Poisson's ratio and elastic constant C44 of crystals of space group P3m1 that contain silver

This entry covers 11 crystals of space group P3m1 that contain silver. Their Poisson's ratio and elastic constant C44 come from PET-OMat-S calculations run in UPET 0.3.1.

| crystal | Poisson's ratio | C44 (GPa) |
|---|---|---|
| Ni3CuAg2 | 0.3513 | 36.7 |
| CuAgPt | 0.3414 | 38.2 |
| CoNi3Cu8Ag4 | 0.3415 | 39.3 |
| Cu3AgPt2 | 0.3357 | 43.4 |
| Co5Ag6Ir | 0.3521 | 29.2 |
| Co5Ni4Ag | 0.3185 | 55.0 |
| TiCuAg2 | 0.3888 | 25.5 |
| CoCuAg | 0.3459 | 36.5 |
| Co2AgIr | 0.3241 | 44.6 |
| Co2CuAg | 0.3342 | 38.5 |
| InAgAuPd | 0.4038 | 37.7 |

The Poisson's ratio mostly falls as the elastic constant C44 rises. InAgAuPd does not fit this tendency. Its elastic constant C44 is higher than that of Co5Ag6Ir (37.7 GPa against 29.2 GPa), yet its Poisson's ratio is higher (0.4038 against 0.3521).